# Ionisation energy and electron affinity for a set of films that contain titanium

The ionisation energy and electron affinity of 9 films that contain titanium were computed with LDA in VASP. The table collects the results. The crystal structures had been relaxed beforehand with PBEsol.

```
crystal,crystal structure,film,ionisation energy (eV),electron affinity (eV)
HfTiO4(110),Pmc2_1,10.7 Å,7.71,4.6
Ti3SO5(001),–,"14 Å, S at the surface",7.34,5.5
Ti3Zn2O8(0001),R-3m,14.1 Å,6.91,4.8
Ti3SeO5(001),–,"14 Å, Se at the surface",6.82,5.3
TiO2(001),I4_1/amd,11.9 Å,6.53,5.2
TiSiC2(11-20),P3m1,9.7 Å,4.55,3.7
Ti2Pt2SiGe(11-20),R3m,8.3 Å,4.49,4.4
Ti2NiPtGe2(11-20),R3m,8.1 Å,4.44,4.4
TiC(110),zinc blende,8.3 Å,3.69,3.7
```

Crystals with a higher ionisation energy mostly have a larger electron affinity as well. Compare HfTiO4(110) and Ti3SeO5(001). The ionisation energy is 7.71 eV for HfTiO4(110) and 6.82 eV for Ti3SeO5(001). The electron affinity of HfTiO4(110), 4.6 eV, is nevertheless smaller than that of Ti3SeO5(001), 5.3 eV. TiSiC2(11-20) and Ti2NiPtGe2(11-20) likewise depart from the trend. Of the two, TiSiC2(11-20) has the higher ionisation energy (4.55 eV and 4.44 eV). The electron affinity of TiSiC2(11-20) (3.7 eV) is nonetheless smaller than that of Ti2NiPtGe2(11-20) (4.4 eV). Averaged over the 5 crystals that contain oxygen, the ionisation energy is 7.06 eV. The other crystals average 4.29 eV.